## Computed values for crystals of space group Pmm2: effective electron mass and band gap

The table lists the effective electron mass and band gap of 7 crystals of space group Pmm2, calculated with LDA in GPAW 26.7.0. All crystal structures had first been relaxed with PBE+D3(BJ), and the calculations start from these. The mean atomic mass in the table is fixed by the formula of each crystal, so no calculation is needed for it.

```
crystal    electron mass (mₑ)  mean atomic mass (u)  band gap (eV)
In2BrClO2                0.27                  62.8          1.871
TiHgCl2O2                0.63                  58.6          1.744
LiAuICl                  0.24                  91.6          1.067
ZnSn3O4                  0.49                  60.7          0.550
AlB3P2N2                 0.49                  18.7          0.478
GaB3P2N2                 0.46                  24.0          0.458
B2PN                     0.58                  16.7          0.363
```

The effective electron mass mostly runs against the mean atomic mass: crystals with a higher mean atomic mass generally show a smaller effective electron mass. An exception can be seen in TiHgCl2O2 and AlB3P2N2. With a mean atomic mass of 58.6 u against 18.7 u, TiHgCl2O2 has the higher mean atomic mass, and still its effective electron mass is larger: 0.63 mₑ against 0.49 mₑ for AlB3P2N2. The largest effective electron mass belongs to TiHgCl2O2, at 0.63 mₑ. The smallest effective electron mass belongs to LiAuICl, at 0.24 mₑ.